# Exercise: comparing densities of states near the Fermi level across crystals that contain niobium

The values in the table are not measured but calculated: densities of states near the Fermi level for 7 crystals that contain niobium, obtained with revTPSS in VASP 6.6.1. A relaxation with PBE preceded these calculations and provided the crystal structures. Unlike the other columns, the mean atomic mass comes straight from the formula and not from the calculations.

```
crystal    structure  DOS within 0.2 eV of the Fermi level (states/eV per atom)  mean atomic mass (u)
NaLiNbO2        P3m1                                                      0.348                  31.0
Nb4N5           I4/m                                                      0.218                  49.1
Sr2HfNbO6     P4/mmm                                                      0.272                  54.3
K2TaNbS6      P4/mmm                                                      0.326                  54.4
ZrNb3Si4          Pm                                                      0.550                  60.3
ZrNbPb2O6     P4/mmm                                                      0.367                  69.5
NbV2In          Ama2                                                      1.255                  77.4
```

- Looking down the density of states near the Fermi level column, the largest value belongs to NbV2In (1.255 states/eV per atom) and the smallest to Nb4N5 (0.218 states/eV per atom).
- As a rule, the density of states near the Fermi level and the mean atomic mass rise together here, although the rule need not hold for every pair.
- Check NaLiNbO2 and Sr2HfNbO6 for yourself. NaLiNbO2 has the higher density of states near the Fermi level (0.348 states/eV per atom, against 0.272 states/eV per atom for Sr2HfNbO6), yet its mean atomic mass (31.0 u) is lower than that of Sr2HfNbO6 (54.3 u).